We ran PBE calculations in the unnamed plane-wave code for 16 films that contain scandium, and the table shows the resulting mean nearest-neighbour distance and band gap.

| crystal | crystal structure | film | mean nearest-neighbour distance (Å) | band gap (eV) |
|---|---|---|---|---|
| Sc2VN3(10-10) | P-3m1 | 10.7 Å | 2.0647 | 0.0 |
| ScPO4(100) | I-4 | 11.4 Å | 1.6052 | 2.8 |
| Y2Sc3N5(110) | I4/mmm | 4.7 Å | 2.1798 | 0.5 |
| ScInN2(11-20) | P3m1 | 3.6 Å | 2.0289 | 1.5 |
| LaScTe(100) | – | 9 Å, Sc at the surface | 3.1307 | 0.0 |
| ScNbC2(11-20) | R-3m | 8.0 Å | 2.1694 | 0.0 |
| ScNbInC(10-10) | P6_3mc | 5.6 Å | 2.3986 | 0.0 |
| YSc3In3Bi2N9(010) | – | 7 Å, Bi at the surface | 2.2835 | 0.7 |
| ScInO3(11-20) | R3c | 8.2 Å | 2.0585 | 2.0 |
| NaY2ScS4(010) | C2/m | 7.7 Å | 2.6344 | 0.0 |
| YScPb(100) | I4/mmm | 4.5 Å | 3.0611 | 0.0 |
| Sc2O3(0001) | R-3c | 9.6 Å | 2.0343 | 4.2 |
| RbScO2(11-20) | P6_3/mmc | 8.2 Å | 2.2334 | 1.9 |
| YSc4N5(100) | C2/m | 9.4 Å | 2.1034 | 0.7 |
| ScGaIn2N4(11-20) | – | 7 Å, Ga at the surface | 1.9886 | 1.3 |
| ScSb3Te2Se(11-20) | R3m | 10.4 Å | 2.7845 | 0.0 |

If you sort by mean nearest-neighbour distance, LaScTe(100) comes out on top with 3.1307 Å, while ScPO4(100) sits at the bottom with 1.6052 Å. On the whole, mean nearest-neighbour distance and band gap move in opposite directions here: a larger mean nearest-neighbour distance usually comes with a smaller band gap. An example that goes the other way: the mean nearest-neighbour distance of YSc3In3Bi2N9(010) (2.2835 Å) is larger than that of Sc2VN3(10-10) (2.0647 Å), and still YSc3In3Bi2N9(010) has a larger band gap, 0.7 eV compared with 0.0 eV. With a mean nearest-neighbour distance of 2.0647 Å for Sc2VN3(10-10) and 2.0585 Å for ScInO3(11-20), the two are almost equal in mean nearest-neighbour distance. Their band gap values, 0.0 eV and 2.0 eV, are not.